## A table of films that contain aluminium with their minimum direct gap, ionisation energy and electron affinity

Calculations with PBE in VASP supply the minimum direct gap, ionisation energy and electron affinity of 10 films that contain aluminium, and these values make up the table below. All structures entered the calculations in the form obtained from an earlier relaxation with PBEsol.

```
crystal          crystal structure    film  minimum direct gap (eV)  ionisation energy (eV)  electron affinity (eV)
LiAlO2(001)               P4_12_12   7.8 Å                      3.8                     6.3                     2.5
YAlO3(11-20)                  P3m1   9.9 Å                      3.4                     5.9                     2.5
Li2AlGaO4(010)                C2/m   7.1 Å                      2.7                     5.8                     3.1
AlBN2(11-20)                  P3m1   7.1 Å                      2.4                     4.9                     2.5
AlAgTe2(11-20)                P3m1   4.4 Å                      2.4                     5.6                     3.3
Al3Sb2P(100)                Cmc2_1  12.5 Å                      1.3                     5.1                     3.9
AlInAsP(11-20)                 R3m  16.3 Å                      1.2                     5.0                     4.1
SrAl2Si2(11-20)              P-3m1   4.2 Å                      0.9                     4.1                     3.4
ScAlN2(010)                   C2/m   7.6 Å                      0.8                     3.8                     3.1
AlInAs2(11-20)                 R3m   6.2 Å                      0.5                     5.1                     4.7
```

Averaged over the 3 crystals that contain oxygen, the electron affinity is 2.7 eV. For the remaining crystals the mean is 3.6 eV. In most cases, the crystals whose electron affinity is larger are those whose minimum direct gap is smaller. Consider, as a counterexample, Al3Sb2P(100) and ScAlN2(010). The electron affinity is 3.9 eV for Al3Sb2P(100) and 3.1 eV for ScAlN2(010), whereas the minimum direct gap is 1.3 eV and 0.8 eV, so the minimum direct gap of Al3Sb2P(100) is larger despite its larger electron affinity.